**Table of band gap and mean nearest-neighbour distance for a set of crystals that contain selenium**

For 16 crystals that contain selenium, the band gap and mean nearest-neighbour distance have been calculated with r2SCAN, using VASP. The results are collected in the table below.

<table>
<tr><th>crystal</th><th>structure</th><th>band gap (eV)</th><th>mean nearest-neighbour distance (Å)</th></tr>
<tr><td>IrSbSe</td><td>P2_13</td><td>1.5</td><td>2.58</td></tr>
<tr><td>ThSeO</td><td>P4/nmm</td><td>1.2</td><td>2.65</td></tr>
<tr><td>Pb4Te2SeS</td><td>P3m1</td><td>1.1</td><td>2.97</td></tr>
<tr><td>InAuSe2</td><td>R3m</td><td>0.0</td><td>2.77</td></tr>
<tr><td>MgCdHg2Se4</td><td>Pmm2</td><td>0.6</td><td>2.62</td></tr>
<tr><td>PtSnSe4</td><td>P2/m</td><td>0.0</td><td>2.58</td></tr>
<tr><td>CdCuSe2</td><td>R3m</td><td>0.0</td><td>2.46</td></tr>
<tr><td>Cd2Hg6Te6SeS</td><td>Pm</td><td>0.0</td><td>2.73</td></tr>
<tr><td>MgCd2Se3</td><td>I-4m2</td><td>1.7</td><td>2.61</td></tr>
<tr><td>Bi3SbTe5Se</td><td>Cm</td><td>0.7</td><td>3.02</td></tr>
<tr><td>Zn4SeS3</td><td>P3m1</td><td>2.2</td><td>2.35</td></tr>
<tr><td>Sr3SeO2</td><td>P-3m1</td><td>2.1</td><td>2.72</td></tr>
<tr><td>Pd3Se2</td><td>R32</td><td>0.0</td><td>2.54</td></tr>
<tr><td>Mg2ZnTeSe2</td><td>P-3m1</td><td>0.0</td><td>2.76</td></tr>
<tr><td>CdCu2SnSe4</td><td>I-42m</td><td>0.0</td><td>2.47</td></tr>
<tr><td>Cd2HgSe3</td><td>P3m1</td><td>0.3</td><td>2.66</td></tr>
</table>

A comparison of band gap and mean nearest-neighbour distance across the table reveals no clear trend.